**Survey of density and volume per atom across crystals that contain indium**

The density and volume per atom tabulated here were calculated for 17 crystals that contain indium. The calculations used PET-OMat-S and were run in UPET. The mean atomic mass is not a calculated result but follows directly from the chemical formula.

```
crystal         structure  density (g/cm³)  mean atomic mass (u)  volume per atom (Å³)
AlInCu2O4            C2/m             5.67                 41.61                12.188
GaIn3N4              R-3m             7.97                 58.78                12.239
GaInSbAs              R3m             5.24                 95.31                30.177
AlIn3Sb3N            Pmm2             5.42                 93.84                28.743
AlGaIn2N4              Cm             5.85                 47.80                13.577
In2B                 Pnnm             6.82                 80.15                19.508
Al2GaIn3Cu6O12      P-31m             5.82                 43.39                12.379
GaIn2Sb3               Pm             5.36                110.77                34.316
InAgSe2             P-4m2             5.46                 95.16                28.921
In2B5Sb5P2             Cm             5.77                 68.17                19.623
Ga6In6Sb2AsP9          Pm             4.67                 71.02                25.234
Al3In3Ni2            P2/m             6.23                 67.85                18.073
AlGa2InS6              Cm             3.77                 47.36                20.848
GaIn4As2P3            R3m             4.82                 77.18                26.595
Mg2InTl             F-43m             5.93                 91.95                25.748
InH3            ReO3 type             3.43                 29.46                14.255
AlGa4InN6            P3m1             5.70                 42.06                12.243
```

In terms of volume per atom, GaIn2Sb3 (34.316 Å³) and AlInCu2O4 (12.188 Å³) mark the two ends of the range. The mean atomic mass and the volume per atom broadly rise together: entries whose mean atomic mass is higher mostly have a volume per atom that is larger too. One departure from the trend involves GaIn3N4 and InH3. The mean atomic mass is 58.78 u for GaIn3N4 and 29.46 u for InH3, whereas the volume per atom is 12.239 Å³ and 14.255 Å³ respectively, so the volume per atom of GaIn3N4 is smaller despite its higher mean atomic mass.